We calculate the elastic constant C11 and elastic constant C12 of 15 crystals of space group F-43m that contain silver with MACE-MPA-0 in MACE and collect the values in the table below. These results say nothing about whether every crystal here can actually be made. Some are known only from calculations.

| crystal | C11 (GPa) | C12 (GPa) |
|---|---|---|
| TaAlAgRu | 171 | 194.15 |
| TaAlCoAg | 170 | 182.89 |
| Ni2CuAg | 123 | 141.10 |
| MnGaAgPt | 135 | 138.08 |
| Ni2AgSn | 101 | 131.00 |
| ZnGaAgPt | 86 | 127.12 |
| AgPd2Sn | 98 | 122.42 |
| AlCu2Ag | 112 | 115.20 |
| InCoAgAu | 104 | 111.31 |
| InCuAgAu | 92 | 104.33 |
| Ag2PtSn | 103 | 103.99 |
| InAgAu2 | 81 | 98.13 |
| MnAgPtPb | 102 | 92.65 |
| Ag2PdSn | 89 | 87.00 |
| MgAg4Sn | 77 | 54.42 |

A higher elastic constant C11 tends to go with a higher elastic constant C12. Ag2PtSn and ZnGaAgPt go against this tendency: Ag2PtSn has the higher elastic constant C11 (103 GPa against 86 GPa), yet its elastic constant C12 is lower (103.99 GPa against 127.12 GPa). AlCu2Ag and Ni2AgSn also break the tendency: AlCu2Ag has the higher elastic constant C11 (112 GPa against 101 GPa), yet its elastic constant C12 is lower than that of Ni2AgSn (115.20 GPa against 131.00 GPa).